Density and mean nearest-neighbour distance of crystals of space group Cmm2

8 crystals of space group Cmm2 were calculated with PET-OMat-S in UPET. The table gives their density and mean nearest-neighbour distance. Unlike the other columns, mean atomic mass follows directly from the formula.

| crystal | mean atomic mass (u) | density (g/cm³) | mean nearest-neighbour distance (Å) |
|---|---|---|---|
| V2MoO8 | 29.62 | 3.53 | 1.74 |
| Cs3Rb2KBr3Cl3 | 79.57 | 3.62 | 3.55 |
| Ca2MgZnI2N2 | 56.46 | 3.69 | 2.31 |
| Ca2MgCdI2N2 | 62.34 | 3.88 | 2.38 |
| Ca2MgHgI2N2 | 73.36 | 4.52 | 2.38 |
| SiGe7 | 67.06 | 4.76 | 2.45 |
| Al2In2Sb3As | 90.48 | 4.78 | 2.65 |
| Zn2Hg3Pb3Se8 | 124.12 | 6.40 | 2.64 |

Where the density is higher, the mean atomic mass is usually higher too. Counterexample: Ca2MgCdI2N2, density 3.88 g/cm³, mean atomic mass 62.34 u, against Cs3Rb2KBr3Cl3, density 3.62 g/cm³, mean atomic mass 79.57 u. The density is higher for Ca2MgCdI2N2, the mean atomic mass lower.

Density is mean atomic mass divided by volume per atom. For Cs3Rb2KBr3Cl3 the atoms are heavier than for Ca2MgCdI2N2, but the volume per atom is 36.54 Å³ against 26.70 Å³. The larger volume is why Cs3Rb2KBr3Cl3 ends up less dense. The density ranges from 3.53 g/cm³ for V2MoO8 to 6.40 g/cm³ for Zn2Hg3Pb3Se8. Ca2MgZnI2N2 3.69 g/cm³, Ca2MgCdI2N2 3.88 g/cm³, Ca2MgHgI2N2 4.52 g/cm³. The density increases at every step down the group.